**Formation energy, volume per atom and density across a set of crystals that contain hafnium**

We have now calculated the formation energy, volume per atom and density for 16 crystals that contain hafnium, using PBEsol in VASP 6.6.1, and the results are collected in the table. The mean atomic mass in the table follows from the formula alone, so no calculation was needed for it.

```
crystal               formation energy (eV/atom)  volume per atom (Å³)  density (g/cm³)  mean atomic mass (u)
Hf6Ga2W (P-62m)                           -0.213                19.566            13.15                   155
HfTi4NbN6 (P3m1)                          -1.824                 9.860             7.68                    46
Hf3Cr2Al3 (P6_3/mcm)                      -0.195                16.352             9.14                    90
Hf3Ta2N5 (C2/m)                           -1.636                10.968            14.65                    97
Zr3Hf3C2N2 (R32)                          -1.172                14.262            10.03                    86
HfAl2Ru3 (P-3m1)                          -0.706                14.312            10.36                    89
Hf2SiC (Imm2)                             -0.371                14.263            11.56                    99
BaHfAl2O6 (P4/mmm)                        -2.980                10.386             7.45                    47
HfAl2PbO6 (I-42m)                         -2.686                10.259             8.67                    54
HfTiSi2 (Pmc2_1)                          -0.850                15.695             7.47                    71
HfNi3PtSi (P3m1)                          -0.481                13.241            12.08                    96
HfNbMo2O8 (P2)                            -2.398                12.799             6.39                    49
HfNb2CN2 (Immm)                           -1.268                10.995            10.18                    67
HfVSiN (R3m)                              -0.939                12.944             8.71                    68
ZrHfNO (R3m)                              -2.255                11.620            10.71                    75
Hf3SiO8 (P2/m)                            -3.327                11.219             8.53                    58
```

Hf6Ga2W comes out on top for volume per atom with 19.566 Å³, while HfTi4NbN6 sits at the bottom with 9.860 Å³. As a rough rule here, the higher the formation energy, the larger the volume per atom. HfTi4NbN6 and Hf3SiO8 go against this. The formation energy of HfTi4NbN6 is higher (-1.824 eV/atom versus -3.327 eV/atom), but its volume per atom, 9.860 Å³, is smaller than the 11.219 Å³ of Hf3SiO8.